Point defects in crystals that contain germanium and their calculated defect formation energy, density of states near the Fermi level and outward shift of the neighbours

The following table summarises the defect formation energy, density of states near the Fermi level and outward shift of the neighbours obtained so far for 10 point defects in crystals that contain germanium. Every value comes from a calculation with r2SCAN, run in the unnamed plane-wave code.

| crystal | crystal structure | defect | defect formation energy (eV) | DOS within 0.4 eV of the Fermi level (states/eV per atom) | mean outward shift of neighbours (Å) |
|---|---|---|---|---|---|
| Ti10Si3Ge3 | P-62m | Ti vacancy (5-fold site), cell of 31 atoms | 3.323 | 0.662 | 0.0 |
| TiPdGe | P-62m | Ge vacancy (next to 3 Pd and 6 Ti), cell of 26 atoms | 3.014 | 0.616 | -0.1 |
| Hf3Ge2 | P4/mbm | Hf vacancy (6-fold site), cell of 29 atoms | 3.377 | 0.595 | -0.1 |
| Ta2SiGe | Pmm2 | Ta vacancy (next to 4 Ge, 2 Si and 6 Ta), cell of 31 atoms | 2.255 | 0.467 | -0.1 |
| Hf4Co7Ge6 | Im-3m | Hf vacancy, cell of 33 atoms | 3.182 | 0.422 | -0.1 |
| GePb2 | I-4m2 | Ge-on-Pb antisite (next to 2 Ge and 2 Pb), cell of 30 atoms | -0.658 | 0.237 | -0.2 |
| GePb4C3 | P-4m2 | C vacancy (site 1 of 2), cell of 31 atoms | -2.942 | 0.226 | -0.2 |
| PdPtGe | Pm | Pt-on-Pd antisite (site 1 of 3), cell of 27 atoms | 0.353 | 0.216 | 0.0 |
| Si2GeC | P3m1 | Ge-on-Si antisite (4-fold site), cell of 36 atoms | 0.574 | 0.161 | 0.1 |
| SiGeSn2 | P3m1 | Si-on-Sn antisite (next to 3 Ge and 1 Si), cell of 32 atoms | 0.144 | 0.135 | -0.2 |

The defect formation energy ranges from -2.942 eV for the C vacancy in GePb4C3 up to 3.377 eV for the Hf vacancy in Hf3Ge2. There is a general tendency for the defect formation energy to be higher where the density of states near the Fermi level is higher, even if not every crystal follows it. The comparison between the Ge-on-Pb antisite in GePb2 and the Ge-on-Si antisite in Si2GeC runs the other way. Although the density of states near the Fermi level of the Ge-on-Pb antisite in GePb2 is higher, at 0.237 states/eV per atom against 0.161 states/eV per atom, its defect formation energy is lower, at -0.658 eV against 0.574 eV. All defects considered here are neutral, with energies given for atoms exchanged with the pure elements.